Results for crystals that contain aluminium: shear modulus, bulk modulus and transverse speed of sound

The table gives shear modulus, bulk modulus and transverse speed of sound for 10 crystals that contain aluminium, calculated with PET-MAD-S 1.6 in UPET.

| crystal | structure | shear modulus (GPa) | bulk modulus (GPa) | transverse speed of sound (km/s) |
|---|---|---|---|---|
| Al3In2Sb5 | Imm2 | 24.1 | 47 | 2.2 |
| Th2Al | I4/mcm | 24.4 | 56 | 1.6 |
| AlGa5As3P3 | Cm | 44.0 | 72 | 3.1 |
| Al3GaPN3 | Cm | 88.8 | 159 | 4.9 |
| ScAl2GaN4 | P3m1 | 78.7 | 181 | 4.4 |
| NbAlRu | Amm2 | 72.2 | 183 | 3.0 |
| YScAlN3 | C2/m | 67.5 | 187 | 3.7 |
| Al4Co3Ru | Im-3m | 140.5 | 189 | 4.6 |
| Sc4AlN5 | C2/m | 164.4 | 206 | 6.2 |
| AlB4N5 | R3m | 241.2 | 311 | 8.4 |

The lowest transverse speed of sound is that of Th2Al, 1.6 km/s. The highest is that of AlB4N5, 8.4 km/s. As a rule, though with exceptions, a crystal with a higher transverse speed of sound here also has a higher shear modulus. Al3In2Sb5 goes against this. Its transverse speed of sound is higher than that of Th2Al (2.2 km/s against 1.6 km/s), yet its shear modulus is lower (24.1 GPa against 24.4 GPa). Taking the 5 crystals that contain nitrogen, the transverse speed of sound averages 5.5 km/s, against 2.9 km/s for the remainder.